### Computed surface energy and band gap for films that contain gallium

This section records the surface energy and band gap calculated for 9 films that contain gallium. All values came from LDA calculations carried out in SIESTA.

| crystal | crystal structure | film | surface energy (J/m²) | band gap (eV) |
|---|---|---|---|---|
| GaAlN2(11-20) | P3m1 | 6.2 Å | 2.44 | 2.398 |
| Ga2O3(100) | C2/m | 11.9 Å | 0.86 | 2.267 |
| AlGaPN(11-20) | P3m1 | 8.6 Å | 0.60 | 1.246 |
| Al2Ga2InP5(100) | Imm2 | 7.8 Å | 1.01 | 1.048 |
| GaSb(110) | zinc blende | 4.3 Å | 0.57 | 0.974 |
| GaAlAs2(010) | Cm | 6.0 Å | 0.85 | 0.880 |
| GaAs(110) | zinc blende | 6.0 Å | 0.85 | 0.178 |
| TiGaSb(100) | Fdd2 | 5.3 Å | 0.98 | 0.000 |
| MnGa(110) | P4/mmm | 7.5 Å | 1.98 | 0.000 |

No clear relation between the band gap and the surface energy was apparent in this table.